The table below lists lattice parameter a and elastic constant C11 for 8 crystals of space group P-3m1, calculated with LDA in CP2K.

<table>
<tr><th>crystal</th><th>a (Å)</th><th>C11 (GPa)</th></tr>
<tr><td>GeSnTe4</td><td>4.23</td><td>75.19</td></tr>
<tr><td>ZnPb2Te2S</td><td>4.19</td><td>85.07</td></tr>
<tr><td>Al2Ge2Te5</td><td>4.04</td><td>91.89</td></tr>
<tr><td>BiSe</td><td>4.19</td><td>92.65</td></tr>
<tr><td>Al2Ge2S5</td><td>3.56</td><td>113.38</td></tr>
<tr><td>Ge2Sb2Se5</td><td>3.96</td><td>114.61</td></tr>
<tr><td>CdH2O2</td><td>3.48</td><td>127.28</td></tr>
<tr><td>ScGa2InO6</td><td>3.29</td><td>309.62</td></tr>
</table>

Crystals with a higher elastic constant C11 mostly have a smaller lattice parameter a. An exception: BiSe has an elastic constant C11 of 92.65 GPa against 91.89 GPa for Al2Ge2Te5, so the higher value, but a lattice parameter a of 4.19 Å against 4.04 Å, which is larger. Of all entries, ScGa2InO6 shows the highest elastic constant C11 and GeSnTe4 the lowest: 309.62 GPa against 75.19 GPa.